The table lists the mean nearest-neighbour distance, formation energy and density of states near the Fermi level of 11 crystals that contain platinum, as calculated with PBE in VASP.

| crystal | mean nearest-neighbour distance (Å) | formation energy (eV/atom) | DOS within 0.2 eV of the Fermi level (states/eV per atom) |
|---|---|---|---|
| LiTiPt2 (Heusler) | 2.67 | -0.82 | 0.68 |
| Al2Cu5Pt (R-3m) | 2.50 | -0.27 | 0.27 |
| AlCu2Pt (R-3m) | 2.53 | -0.45 | 0.29 |
| ZrPtP2 (P4/nmm) | 2.63 | -0.77 | 0.49 |
| Pt2SiGe (Pmn2_1) | 2.48 | -0.56 | 0.25 |
| AuPt7 (Fm-3m) | 2.82 | 0.03 | 1.51 |
| FeNiPdPt (Cmmm) | 2.60 | -0.07 | 1.04 |
| YPt (Pnma) | 2.89 | -1.26 | 0.60 |
| Cu3Pt2 (R-3m) | 2.59 | -0.06 | 0.48 |
| Pt5SnPb (P4/mmm) | 2.83 | -0.19 | 0.28 |
| PdPt3Ge4 (Pm) | 2.52 | -0.48 | 0.27 |

Where the mean nearest-neighbour distance is larger, the density of states near the Fermi level is, as a rule, higher too. An exception is formed by Pt5SnPb and FeNiPdPt: the mean nearest-neighbour distance of Pt5SnPb (2.83 Å) is larger than that of FeNiPdPt (2.60 Å), yet its density of states near the Fermi level (0.28 states/eV per atom) is lower than that of FeNiPdPt (1.04 states/eV per atom). The mean nearest-neighbour distance ranges from 2.48 Å for Pt2SiGe to 2.89 Å for YPt. The density of states near the Fermi level is 1.51 states/eV per atom for AuPt7 and 0.28 states/eV per atom for Pt5SnPb, a clear difference, even though the mean nearest-neighbour distance is almost the same (2.82 Å and 2.83 Å).